**Table of minimum optical phonon frequency, maximum zone-centre phonon frequency without LO shift and mean nearest-neighbour distance: crystals that contain lanthanum**

The following table holds 14 crystals that contain lanthanum together with their minimum optical phonon frequency, maximum zone-centre phonon frequency without LO shift and mean nearest-neighbour distance, all calculated by me with MACE-MPA-0 in MACE 0.3.16.

| crystal | min. optical phonon at Γ (cm⁻¹) | max. phonon at Γ, no LO shift (cm⁻¹) | mean nearest-neighbour distance (Å) |
|---|---|---|---|
| LaLuAl2O6 (Imm2) | -53.3 | 730.05 | 1.9904 |
| La2HfZnO6 (Fm-3m) | -270.6 | 805.63 | 2.1949 |
| La4S5O (Cm) | 56.7 | 424.10 | 2.6821 |
| LaZnAgAs2 (P3m1) | 62.0 | 176.64 | 2.7027 |
| LaCu2BiSe2O2 (P4mm) | 27.4 | 376.93 | 2.4394 |
| La2VRuO6 (P4/mmm) | -101.4 | 639.40 | 2.1381 |
| KLaZr2O6 (I-42m) | -109.7 | 724.51 | 2.2225 |
| LaSc2TiO6 (I-42m) | -258.9 | 797.61 | 2.0861 |
| La2HfPbO6 (P4/mmm) | -244.1 | 734.67 | 2.2411 |
| LaAl2FeO6 (P4/mmm) | -237.5 | 790.57 | 2.0172 |
| NaLaHf2S6 (Amm2) | -60.2 | 409.31 | 2.5757 |
| La4ZnPdO8 (C2/m) | -157.5 | 712.14 | 2.1657 |
| LaLuSc2O6 (P4/mmm) | -307.8 | 812.07 | 2.1806 |
| La2SnPbO6 (I4/m) | -218.2 | 669.86 | 2.1750 |

In this table LaZnAgAs2 has the highest minimum optical phonon frequency, 62.0 cm⁻¹, and LaLuSc2O6 the lowest, -307.8 cm⁻¹. In most cases, the crystal with the higher minimum optical phonon frequency has the lower maximum zone-centre phonon frequency without LO shift. One counterexample is LaLuAl2O6 compared with La2SnPbO6. Its minimum optical phonon frequency is higher (-53.3 cm⁻¹ versus -218.2 cm⁻¹), while its maximum zone-centre phonon frequency without LO shift is higher (730.05 cm⁻¹ versus 669.86 cm⁻¹).

I should point out how to read the minus sign in the phonon table. A negative frequency there marks an imaginary one, which tells us that this form of the structure is not stable.